**Change in volume per atom, maximum gap near the Fermi level and distance to the site's neighbours of point defects in crystals that contain silicon**

The table lists the change in volume per atom, maximum gap near the Fermi level and distance to the site's neighbours of 12 point defects in crystals that contain silicon, calculated with PBEsol in the unnamed code.

| crystal | crystal structure | defect | change in volume (%) | max. gap near the Fermi level (eV) | mean distance to neighbours (Å) |
|---|---|---|---|---|---|
| SiO2 | P3_221 | 16.7% N | 2.35 | 4.1 | 1.7039 |
| Si3GeO8 | P2/m | Al-doped, cell of 48 atoms | 0.90 | 3.9 | 1.8706 |
| Ca3SiO5 | R3m | S-doped, cell of 27 atoms | 5.12 | 3.7 | 2.1031 |
| YScSi2O7 | C2 | Bi-doped, cell of 33 atoms | 4.72 | 2.8 | 2.0771 |
| Na2La2Si3O10 | I4/mmm | 10% F | 1.34 | 2.3 | 1.7878 |
| In2Si2O7 | C2/m | 25% Nb | 6.64 | 2.3 | 1.8672 |
| Si5GeN8 | I-4 | Bi-doped, cell of 56 atoms | 2.95 | 1.9 | 2.1681 |
| MnSi2O5 | C2/c | Ga-doped, cell of 32 atoms | 3.77 | 1.2 | 1.8150 |
| VCoSi | half-Heusler | 25% Pd | 5.14 | 0.5 | 2.4406 |
| CdCu2SiTe4 | I-42m | Se-doped, cell of 32 atoms | -1.31 | 0.3 | 2.4684 |
| Si3Ge5Sn2 | C2 | Sb-doped, cell of 30 atoms | 2.91 | 0.3 | 2.6546 |
| SiGe | zinc blende | Bi-doped, cell of 54 atoms | 1.47 | 0.3 | 2.6770 |

Although Al-doped Si3GeO8 and In2Si2O7 with 25% Nb are close in distance to the site's neighbours, at 1.8706 Å and 1.8672 Å, their maximum gap near the Fermi level values of 3.9 eV and 2.3 eV are clearly different. A larger distance to the site's neighbours usually goes together with a smaller maximum gap near the Fermi level in this table.

S-doped Ca3SiO5 has a larger distance to the site's neighbours than Ga-doped MnSi2O5 (2.1031 Å against 1.8150 Å), but its maximum gap near the Fermi level is larger (3.7 eV against 1.2 eV). The same kind of exception occurs for Al-doped Si3GeO8 and Na2La2Si3O10 with 10% F. Although Al-doped Si3GeO8 has the larger distance to the site's neighbours of the two (1.8706 Å against 1.7878 Å), its maximum gap near the Fermi level is larger: 3.9 eV against 2.3 eV.